Below are maximum atomic spin moment, distance to the site's neighbours and maximum gap near the Fermi level of 8 lead-doped crystals. None of the values is measured. They were computed in the unnamed code with r2SCAN.

```
crystal     crystal structure                             defect  max. spin moment of an atom (μB)  mean distance to neighbours (Å)  max. gap near the Fermi level (eV)
GaInS2                      –  Pb-doped, sheet, cell of 36 atoms                               0.1                           2.8158                               0.922
MoBiF6                    R-3         Pb-doped, cell of 32 atoms                               2.0                           2.4472                               1.897
GaInSe2                     –  Pb-doped, sheet, cell of 32 atoms                               0.1                           2.8740                               0.712
Cs4AgAu3O4               Fmm2         Pb-doped, cell of 36 atoms                               0.0                           2.2136                               1.064
Ga2S3                    P6_1         Pb-doped, cell of 30 atoms                               0.2                           2.6934                               1.583
AlBN2                  Pmc2_1         Pb-doped, cell of 32 atoms                               0.2                           2.1766                               2.015
Al2O3                     R3m         Pb-doped, cell of 35 atoms                               0.2                           2.2853                               2.439
K2Al2Sb2O7              P-3m1         Pb-doped, cell of 26 atoms                               0.2                           2.0875                               3.025
```

The maximum gap near the Fermi level and the distance to the site's neighbours tend to move in opposite directions. Crystals with a larger maximum gap near the Fermi level mostly have a smaller distance to the site's neighbours. Not every pair fits. For Pb-doped MoBiF6, the maximum gap near the Fermi level is 1.897 eV, larger than the 1.064 eV of Pb-doped Cs4AgAu3O4. Its distance to the site's neighbours of 2.4472 Å is larger than the 2.2136 Å of Pb-doped Cs4AgAu3O4. Split the table by whether the crystals contain gallium. The 3 that do average 2.7944 Å in distance to the site's neighbours. The rest average 2.2420 Å. For distance to the site's neighbours, Pb-doped GaInSe2 leads with 2.8740 Å. Pb-doped K2Al2Sb2O7 comes last with 2.0875 Å.